Computed work function and density of states near the Fermi level for films with (110) faces

We calculated the work function and density of states near the Fermi level of 6 films with (110) faces with vdW-DF-cx in Quantum ESPRESSO. The results are collected in the table. The geometries were taken from an earlier relaxation with PBEsol.

```
crystal          crystal structure                     film  work function (eV)  DOS within 0.2 eV of the Fermi level (states/eV per atom)
K5In2Hg8(110)                    –  11 Å, In at the surface                 3.2                                                        0.6
YNbPd(110)                       –   9 Å, Pd at the surface                 3.5                                                        1.1
Y2Nb2AuPd(110)                   –   9 Å, Au at the surface                 3.6                                                        1.3
TaNbC2(110)                 P4/mmm                    8.9 Å                 3.7                                                        0.4
BeCdOs4Si2(110)                  –   8 Å, Cd at the surface                 4.5                                                        0.7
BeOs2Si(110)                     –   8 Å, Be at the surface                 5.2                                                        0.7
```

Of the crystals listed, Y2Nb2AuPd(110) has the highest density of states near the Fermi level (1.3 states/eV per atom) and TaNbC2(110) the lowest (0.4 states/eV per atom). A plot of the density of states near the Fermi level against the work function would show no clear trend for this set.